This table contains 14 crystals of space group P6_3mc that contain carbon. Their lattice parameter a, minimum optical phonon frequency, maximum zone-centre phonon frequency without LO shift and density of states near the Fermi level were not taken from experiment but calculated with PBEsol in the unnamed plane-wave code.

```
crystal  a (Å)  min. optical phonon at Γ (cm⁻¹)  max. phonon at Γ, no LO shift (cm⁻¹)  DOS within 0.2 eV of the Fermi level (states/eV per atom)
TiVWC    2.919                           -81.61                                 696.4                                                       1.07
TiRuWC   2.936                            41.51                                 691.4                                                       0.64
TiAlWC   2.994                            70.73                                 704.5                                                       0.42
TiAlMoC  3.003                            88.17                                 692.1                                                       0.43
ZrTiMoC  3.017                           -63.94                                 664.1                                                       1.14
HfTiMoC  3.020                           -57.22                                 660.2                                                       1.14
NbAlWC   3.040                            68.65                                 675.1                                                       0.40
TaAlMoC  3.043                            69.65                                 667.3                                                       0.41
TiMoSiC  3.063                           110.72                                 657.2                                                       0.38
WSiC2    3.086                            57.50                                 781.3                                                       0.36
MoSiC2   3.090                            76.08                                 776.6                                                       0.35
ZrAlWC   3.115                            65.19                                 659.7                                                       0.45
ZrTaAlC  3.160                            64.92                                 637.1                                                       0.32
GeSn2C   3.898                            35.12                                 534.5                                                       0.22
```

Of all entries, GeSn2C has the largest lattice parameter a, at 3.898 Å, and TiVWC the smallest, at 2.919 Å. Crystals with a larger lattice parameter a tend to have a lower density of states near the Fermi level. One deviation is found for ZrAlWC and NbAlWC. The lattice parameter a is 3.115 Å for ZrAlWC and 3.040 Å for NbAlWC, while the density of states near the Fermi level is 0.45 states/eV per atom and 0.40 states/eV per atom, so the density of states near the Fermi level of ZrAlWC is higher despite its larger lattice parameter a. When the table is divided into the 7 crystals that contain titanium and the rest, mean values of the lattice parameter a of 2.993 Å and 3.205 Å are found.

A negative value in the frequency column is to be read as an imaginary frequency. It follows that the structure is not stable in this form.